Calculated formation energy, volume per atom and Young's modulus of crystals of space group Pm that contain boron

The table lists the formation energy, volume per atom and Young's modulus of 18 crystals of space group Pm that contain boron, calculated with PET-OMat-S in UPET 0.3.1. The mean atomic mass follows directly from each formula and is not a calculated quantity.

| crystal | formation energy (eV/atom) | volume per atom (Å³) | mean atomic mass (u) | Young's modulus (GPa) |
|---|---|---|---|---|
| AlBSbAs | 0.1846 | 21.3 | 59 | 85.6 |
| B4Sb2AsP | 0.1519 | 15.4 | 49 | 233.6 |
| In3BAs4 | 0.0133 | 25.1 | 82 | 69.4 |
| In3BP4 | -0.0421 | 22.1 | 60 | 58.0 |
| FePd3B4 | -0.0508 | 10.0 | 52 | 176.6 |
| MnRhB2P2 | -0.1288 | 11.1 | 40 | 226.3 |
| CoNi2PtB4 | -0.1779 | 8.7 | 52 | 247.3 |
| Fe2NiPtB4 | -0.1803 | 8.7 | 51 | 264.6 |
| Ni3OsB4 | -0.1867 | 8.6 | 51 | 255.0 |
| FeNi2OsB4 | -0.1994 | 8.6 | 51 | 291.3 |
| Sc3B5P8 | -0.4012 | 15.0 | 27 | 127.1 |
| Mn3CoB4 | -0.4586 | 8.2 | 33 | 391.5 |
| B4PN3 | -0.5988 | 7.3 | 15 | 557.0 |
| AlInB2N4 | -0.6138 | 10.5 | 27 | 202.7 |
| Zr3VB4 | -0.6718 | 12.5 | 46 | 335.7 |
| Nb3VB4 | -0.7381 | 11.0 | 47 | 462.3 |
| ZrHf2BCN | -1.1465 | 12.9 | 81 | 367.2 |
| Y4Sc2InBN8 | -1.3436 | 14.1 | 43 | 136.6 |

The highest Young's modulus in the table belongs to B4PN3 (557.0 GPa), the lowest to In3BP4 (58.0 GPa). Crystals with a larger volume per atom tend to have a lower Young's modulus. The trend does not hold for Nb3VB4 against Ni3OsB4. Although Nb3VB4 has a larger volume per atom, 11.0 Å³ compared with 8.6 Å³, its Young's modulus of 462.3 GPa is higher than the 255.0 GPa of Ni3OsB4. Crystals that contain indium, 4 in number, show a mean Young's modulus of 116.7 GPa, while the others show 287.2 GPa. With almost equal volumes per atom, 11.1 Å³ for MnRhB2P2 and 11.0 Å³ for Nb3VB4, the two crystals still differ markedly in Young's modulus: 226.3 GPa against 462.3 GPa.